Listed are 16 crystals that contain selenium together with their band gaps. The values were calculated in FLEUR MaX-R8.1 with PW91. The structural parameters on which these values rest were obtained in an earlier relaxation with LDA. The column giving the mean atomic mass follows from the formula and therefore carries no computational uncertainty.

```
crystal          structure  mean atomic mass (u)  band gap (eV)
Cd4Te3Se              R-3m                113.93          0.000
Na4Ag4TeSe2S          I4mm                 70.09          0.273
Cd2TeSe               P3m1                107.85          0.279
Mg3SeS2              P-3m1                 36.00          2.090
Se3S                 Im-3m                 67.24          0.000
Cd5SeS4             I4/mmm                 76.93          0.000
K2Se          antifluorite                 52.39          2.347
Na2Ag2TeSe            P4mm                 78.05          0.203
SeS3                 Im-3m                 43.79          0.000
SeS                 P4/mmm                 55.52          0.000
Cd4Te3Se             P-43m                113.93          0.650
Cd3SeS2               P3m1                 80.05          0.816
Hg4Te3Se             P-43m                158.02          0.000
Pb3TeSeS              P3m1                143.37          0.353
Pb5SeS4             I4/mmm                124.32          0.164
Hg3SeS2               P3m1                124.14          0.000
```

Within this table, the mean atomic mass and the band gap show no clear relation to each other.

Band gaps from PW91 usually underestimate the measured values.